**Formation energy and volume per atom of crystals of space group I4/mmm that contain aluminium from calculation**

Using SevenNet 0.13.0 with SevenNet-0, the formation energy and volume per atom were calculated for 15 crystals of space group I4/mmm that contain aluminium, and the table below presents them side by side.

```
crystal	formation energy (eV/atom)	volume per atom (Å³)
BaAl4	-0.264	23.892
EuAl2Ga2	-0.421	20.434
CeAl2Ga2	-0.442	19.773
TiAl3	-0.399	15.960
Al2Mo	-0.351	15.426
LuMn4Al8	-0.361	15.007
ScMn4Al8	-0.362	14.795
TiAl2Co	-0.370	13.963
HfAl8Co4	-0.551	13.793
Y4AlN5	-1.482	13.778
TiAl8Co4	-0.538	13.548
Al2NiPt	-0.827	13.425
AlNi12Si2Ge	-0.412	10.988
Sc2AlN3	-1.629	10.566
Sc3Al2N5	-1.557	10.397
```

The table suggests that the volume per atom follows the formation energy in the same direction, so that a higher formation energy generally goes along with a larger volume per atom. Compare LuMn4Al8 with EuAl2Ga2: LuMn4Al8 has the higher formation energy, −0.361 eV/atom against −0.421 eV/atom, while its volume per atom of 15.007 Å³ is smaller than the 20.434 Å³ of EuAl2Ga2. BaAl4 stands out with a formation energy of −0.264 eV/atom, the highest in the table, while the formation energy of Sc2AlN3, at −1.629 eV/atom, is the lowest.